## The substitution energy and maximum gap near the Fermi level of zirconium-doped crystals from calculation

Here we turn to 14 zirconium-doped crystals. Their substitution energy and maximum gap near the Fermi level, as listed in the table, come from calculations with PBEsol performed in Quantum ESPRESSO 7.5.

\begin{tabular}{lrrrr}
\hline
crystal & crystal structure & defect & substitution energy (eV) & max. gap near the Fermi level (eV) \\
\hline
Ga2In3N5 & Cm & Zr-doped, cell of 30 atoms & -2.763 & 0.449 \\
YSc4InN6 & C2/m & Zr-doped, cell of 36 atoms & 0.049 & 0.692 \\
V2AlAuO7 & C2 & Zr-doped, cell of 33 atoms & -1.238 & 0.931 \\
YScInN3 & P3m1 & Zr-doped, cell of 24 atoms & 0.252 & 0.938 \\
Al3GaIn2N6 & Cm & Zr-doped, cell of 36 atoms & -1.866 & 1.656 \\
SrTiO3 & I4/mcm & Zr-doped, cell of 40 atoms & -0.310 & 2.213 \\
HfTiO4 & C2/m & Zr-doped, cell of 36 atoms & 0.430 & 2.753 \\
LaAl2BiO6 & R32 & Zr-doped, cell of 40 atoms & -3.257 & 3.142 \\
ScTaO4 & I4\_1md & Zr-doped, cell of 36 atoms & 1.072 & 3.230 \\
Hf3TiO8 & I-42m & Zr-doped, cell of 24 atoms & 0.297 & 3.413 \\
La2O3 & P-3m1 & Zr-doped, cell of 30 atoms & 1.889 & 3.598 \\
LaYO3 & P3m1 & Zr-doped, cell of 30 atoms & 2.155 & 3.775 \\
HfTi2O6 & C2 & Zr-doped, cell of 36 atoms & 0.248 & 3.828 \\
YTaO4 & P2/c & Zr-doped, cell of 24 atoms & 1.293 & 3.973 \\
\hline
\end{tabular}

Of the crystals listed, Zr-doped LaYO3 has the highest substitution energy, at 2.155 eV, and Zr-doped LaAl2BiO6 the lowest, at -3.257 eV. The table shows a general tendency for the maximum gap near the Fermi level to rise with the substitution energy, even if individual crystals depart from it. Counter to this trend, the substitution energy of Zr-doped YSc4InN6 (0.049 eV) is higher than that of Zr-doped LaAl2BiO6 (-3.257 eV), and yet the maximum gap near the Fermi level of Zr-doped YSc4InN6 (0.692 eV) is smaller than that of Zr-doped LaAl2BiO6 (3.142 eV). Similar as they are in substitution energy (0.252 eV for Zr-doped YScInN3, 0.248 eV for Zr-doped HfTi2O6), these two crystals are far apart in maximum gap near the Fermi level (0.938 eV and 3.828 eV). A mean substitution energy of -2.120 eV holds for the 3 crystals that contain aluminium, and one of 0.419 eV for all other entries. All defects considered here are neutral. Their energies are given for atoms exchanged with the pure elements.